# Calculated Poisson's ratio and density across crystals that contain boron

We calculated the Poisson's ratio and density of 12 crystals that contain boron. The method was MACE-MPA-0, and the program was MACE 0.3.16. The results fill the table below. The mean atomic mass is simply worked out from the chemical formula, not from the calculations.

```
crystal         structure  mean atomic mass (u)  Poisson's ratio  density (g/cm³)
TaB2             P6_3/mmc                 67.52             0.22             11.5
CoNi2PtB2            Fmm2                 65.50             0.39             11.2
ZrTaB2             P4/mmm                 73.45             0.25              9.1
Nb2BAs           P6_3/mmc                 67.89             0.28              7.6
Co2B         antifluorite                 42.89             0.40              7.5
B6Sb5As                Cm                 62.38             0.30              5.8
ZrZnB2O6              R-3                 27.42             0.31              4.4
B3SbP2               Imm2                 36.02             0.30              4.3
Al3B3Sb2PN3          P31m                 35.82             0.29              4.3
AlB2SbP2             P3m1                 38.72             0.30              3.8
B6AsP2N3             P31m                 20.31             0.30              3.6
Mg2TiB6              C2/m                 17.93             0.20              3.3
```

The Poisson's ratio ranges from 0.20 for Mg2TiB6 up to 0.40 for Co2B. Does the mean atomic mass follow the Poisson's ratio here? Not in any clear way.